The table below lists 15 crystals that contain aluminium with their effective hole mass, elastic constant C12 and transverse speed of sound. All values were calculated with PBE in VASP 6.6.1.

```
crystal           structure  hole mass (mₑ)  C12 (GPa)  transverse speed of sound (km/s)
Al4BiSb3              P-4m2           0.115         19                              2.44
AlInAs2                 R3m           0.080         36                              2.62
GaAlAs2               P-4m2           0.133         22                              3.05
AlB2PN2               I-4m2           0.393         29                              7.21
Al2AsP                P2_13           0.209         42                              3.76
Al4SbAsP2             P-42m           0.248         50                              3.50
ScAlGa2N4             P-42m           1.679        136                              4.05
GaAlAs2                P3m1           0.141         41                              3.01
AlGaB2N4               P3m1           0.806        162                              5.54
ZnAlInS4                R3m           0.991         63                              2.68
Al4GaP5               I-4m2           0.319         31                              4.25
Al4InSb5                R3m           0.140         29                              2.48
Al4SbAs2P             P-42m           0.220         47                              3.29
YAlO3      cubic perovskite           0.752        118                              5.09
GaAlP2                 P3m1           0.315         52                              3.90
```

On the whole, a higher transverse speed of sound goes with a larger effective hole mass in this table. Expect some exceptions. Compare Al2AsP with ZnAlInS4: Al2AsP has a higher transverse speed of sound (3.76 km/s versus 2.68 km/s), and still its effective hole mass of 0.209 mₑ is smaller than the 0.991 mₑ of ZnAlInS4. The transverse speed of sound ranges from 2.44 km/s for Al4BiSb3 up to 7.21 km/s for AlB2PN2.